Below are maximum zone-centre phonon frequency without LO shift, minimum optical phonon frequency and volume per atom of 12 crystals of space group Pmm2, all computed with PET-OMat-S using UPET 0.3.1.

```
crystal	max. phonon at Γ, no LO shift (cm⁻¹)	min. optical phonon at Γ (cm⁻¹)	volume per atom (Å³)
ZnHgTeSe	167.84	30	30.01
InNiCuSn	219.01	35	17.78
TaPb2BiO6	810.30	-123	17.63
ZrHf2NbSi4	360.84	-51	17.43
Cu3AsP	343.37	76	16.37
ZrTiMo2Si4	391.32	-50	15.72
NbNiSi2	441.71	26	14.09
CoNiPtRu	234.94	94	12.75
MnCoNi4Pt2	253.71	95	12.44
MnCoCu5Pd	254.29	112	12.40
CoCu	270.63	82	11.34
ZrVN2	572.30	222	10.48
```

Where the minimum optical phonon frequency is higher, the volume per atom is usually smaller. This does not hold for ZnHgTeSe and ZrHf2NbSi4. Although ZnHgTeSe has the higher minimum optical phonon frequency (30 cm⁻¹ against -51 cm⁻¹), its volume per atom of 30.01 Å³ is larger than the 17.43 Å³ of ZrHf2NbSi4. The 4 crystals that contain cobalt have a mean volume per atom of 12.23 Å³, the others one of 17.44 Å³. ZnHgTeSe shows the largest volume per atom here (30.01 Å³), while ZrVN2 shows the smallest (10.48 Å³). The table reports imaginary frequencies as negative numbers. Where they occur, the structure is not stable in this form. Some of these crystals exist only on paper, and calculations of this kind do not show which can be made.